### Crystals of space group Cm that contain germanium: density, bulk modulus and shear modulus

The density, bulk modulus and shear modulus of 8 crystals of space group Cm that contain germanium were calculated with SevenNet at the SevenNet-l3i5 level and are collected in the table. Note on the columns: the mean atomic mass is taken from the formula, not calculated.

```
crystal     density (g/cm³)  mean atomic mass (u)  bulk modulus (GPa)  shear modulus (GPa)
Ge9Sn2C                5.36                  75.3                  64                   21
SiGe                   3.81                  50.4                  78                   39
Na4SiGeS6              2.11                  32.1                  25                   10
Na4SiGeSO5             2.68                  25.4                  46                   22
W2MoSi5Ge              8.92                  75.2                 211                   94
Si3GeC2                3.67                  30.2                 113                   54
CuAgGeTe3              5.80                 104.5                  43                   12
Si4Ge3SnC2             4.45                  47.3                  97                   33
```

Of these crystals, W2MoSi5Ge has the highest shear modulus, at 94 GPa, whilst Na4SiGeS6 has the lowest shear modulus, at 10 GPa. On the whole, the shear modulus is higher where the bulk modulus is higher. Not every pair fits. Ge9Sn2C has a bulk modulus of 64 GPa and Na4SiGeSO5 one of 46 GPa, yet the shear modulus of Ge9Sn2C (21 GPa) is lower than that of Na4SiGeSO5 (22 GPa).